This table gives density, minimum optical phonon frequency and lattice parameter a for 12 crystals of space group I-4m2. The values are not measured. They were calculated with PBE+D3(BJ), using CP2K 2026.2.

```
crystal,density (g/cm³),min. optical phonon at Γ (cm⁻¹),a (Å)
Al2GaAs3,4.211,-77.43,4.0188
ZnCd2Se3,5.438,-68.46,4.2178
In2CuSbS2,5.213,-40.20,4.2541
AlSb2As3,4.856,-26.20,4.0032
LaAlSe3,4.565,12.41,4.1316
GaIn2Sb3,5.531,14.60,4.5480
Cd2PbSe3,5.694,15.42,4.4655
LaAlS3,3.412,15.64,3.9743
Hg3SeS2,7.541,16.10,4.2645
In3Sb2P,5.349,33.44,4.4962
Al5Sb3As2,4.060,54.17,4.2251
GeSnO4,5.597,131.14,3.9195
```

The highest minimum optical phonon frequency in the table belongs to GeSnO4 (131.14 cm⁻¹), and the lowest to Al2GaAs3 (−77.43 cm⁻¹). Knowing the density of a crystal in this table does not tell us much about its minimum optical phonon frequency. ZnCd2Se3 and In3Sb2P have nearly the same density (5.438 g/cm³ and 5.349 g/cm³), but clearly different minimum optical phonon frequencies (−68.46 cm⁻¹ and 33.44 cm⁻¹).

When a phonon frequency in the table is negative, read it as imaginary. A structure with imaginary frequencies is not stable in the form in which it was computed.